**Hydrogen interstitials: calculated maximum gap near the Fermi level and defect formation energy**

Listed below are 12 hydrogen interstitials, each with its maximum gap near the Fermi level and defect formation energy as calculated with PBE+D3(BJ) in VASP.

```
crystal    crystal structure                            defect  max. gap near the Fermi level (eV)  defect formation energy (eV)
HgO                   P3_121  H interstitial, cell of 25 atoms                                0.71                        −0.268
WSe2                P6_3/mmc  H interstitial, cell of 25 atoms                                0.57                         1.075
HfSeS                   P3m1  H interstitial, cell of 28 atoms                                0.53                         0.803
WS2                 P6_3/mmc  H interstitial, cell of 25 atoms                                0.53                         1.669
MoSeS                  P-6m2  H interstitial, cell of 25 atoms                                0.52                         0.915
WMoSe4                 P-6m2  H interstitial, cell of 25 atoms                                0.52                         1.041
W2Se3S                  P3m1  H interstitial, cell of 25 atoms                                0.50                         1.044
Mo4Se3S5                  Pm  H interstitial, cell of 25 atoms                                0.45                         1.238
WMoS4                    R3m  H interstitial, cell of 25 atoms                                0.44                         1.603
W3MoS8                 P-6m2  H interstitial, cell of 49 atoms                                0.41                         1.657
GaInSe2                  R3m  H interstitial, cell of 29 atoms                                0.26                         1.378
Ga4TeSeS2               P3m1  H interstitial, cell of 33 atoms                                0.25                         1.706
```

In general, a larger maximum gap near the Fermi level goes with a lower defect formation energy, though not in every case. Against this tendency, the H interstitial in WS2 has a larger maximum gap near the Fermi level than the H interstitial in Mo4Se3S5 (0.53 eV against 0.45 eV) but a higher defect formation energy (1.669 eV against 1.238 eV). The H interstitial in WSe2 and the H interstitial in MoSeS likewise run against the tendency, since the H interstitial in WSe2 combines a larger maximum gap near the Fermi level (0.57 eV versus 0.52 eV for the H interstitial in MoSeS) with a defect formation energy of 1.075 eV, which is higher than the 0.915 eV found for the H interstitial in MoSeS. Across the table, the defect formation energy is highest for the H interstitial in Ga4TeSeS2 (1.706 eV) and lowest for the H interstitial in HgO (−0.268 eV). For the 8 crystals that contain sulfur, the defect formation energy averages 1.329 eV, whereas the other crystals average 0.806 eV. Defect energies refer to neutral defects, with atoms exchanged with the pure elements.